# Table of work function and density of states near the Fermi level for films that contain niobium

The table lists the work function and density of states near the Fermi level of 9 films that contain niobium, calculated with HSE06 in the unnamed plane-wave code. Structures had been relaxed with r2SCAN before these calculations.

```
crystal	crystal structure	film	work function (eV)	DOS within 0.2 eV of the Fermi level (states/eV per atom)
NbWSi2C4(11-20)	P3m1	4.7 Å	4.28	0.15
Nb2W(001)	I4/mmm	19.4 Å	3.89	0.75
TiNb2Mo3(110)	P4/mmm	4.5 Å	4.50	0.96
NbGe2(11-20)	P6_222	5.8 Å	4.16	0.40
Nb5W2(100)	I4/mmm	4.8 Å	3.55	0.59
NbPt8(001)	I4/mmm	3.9 Å	5.43	0.57
Ta4NbC4(001)	I4/m	4.4 Å	3.39	0.37
NbAl5Ni2(100)	I4/mmm	3.9 Å	4.45	0.32
MgNbPt2(110)	P4/mmm	10.1 Å	4.40	0.43
```

The highest density of states near the Fermi level belongs to TiNb2Mo3(110) (0.96 states/eV per atom), the lowest density of states near the Fermi level to NbWSi2C4(11-20) (0.15 states/eV per atom). No clear link between work function and density of states near the Fermi level appears here. The work function of TiNb2Mo3(110) (4.50 eV) nearly matches that of NbAl5Ni2(100) (4.45 eV), while the density of states near the Fermi level differs clearly, 0.96 states/eV per atom against 0.32 states/eV per atom.